## Computed band gaps in crystals that contain silicon

For 8 crystals that contain silicon, the band gaps were calculated with AM05 in ABINIT, and the results are collected in the table. Structural relaxation was done beforehand with PBE, a different method from that of the calculations themselves. The mean atomic mass in the table is not a result of the calculations but follows directly from the chemical formula.

```
crystal	structure	band gap (eV)	mean atomic mass (u)
Si3N4	P6_3/m	4.163	20.04
SiC	wurtzite	2.159	20.05
TiSiO4	C2	3.832	23.32
Si2GeN4	P2_1/m	3.487	26.40
Si2GeC	P-4m2	0.000	35.20
CrSi2	fluorite	0.000	36.06
HfSiO4	Cmmm	1.790	45.10
SiGe	zinc blende	0.594	50.36
```

There is a tendency for the mean atomic mass to be lower where the band gap is larger. The trend does not hold everywhere. Compared with Si2GeC, HfSiO4 has a larger band gap (1.790 eV against 0.000 eV), but its mean atomic mass is higher (45.10 u against 35.20 u).